For 8 crystals of three elements, the mean nearest-neighbour distance and Young's modulus were calculated with PET-OMat-S, using UPET 0.3.1, and are listed below. The mean atomic mass is taken from the formula, not calculated.

```
crystal,mean atomic mass (u),mean nearest-neighbour distance (Å),Young's modulus (GPa)
TaNbS8 (P422),53.0,2.248,122
Mn3PdN (Pm-3m),57.0,2.131,112
Fe3CoNi3 (Cm),57.5,2.477,169
CdNiSe2 (R3m),82.3,2.425,24
LaCrGe2 (Cmcm),84.0,2.690,60
NbAl2Ir (I-4m2),84.8,2.749,145
Ba3Te2Se (P3m1),124.4,3.458,40
MnCoPt6 (P4mm),160.5,2.748,200
```

The Young's modulus ranges from 24 GPa for CdNiSe2 to 200 GPa for MnCoPt6. The table shows no clear relation between the mean atomic mass and the Young's modulus. The mean atomic mass of LaCrGe2, 84.0 u, is close to that of NbAl2Ir, 84.8 u. Their Young's moduli differ clearly: 60 GPa against 145 GPa.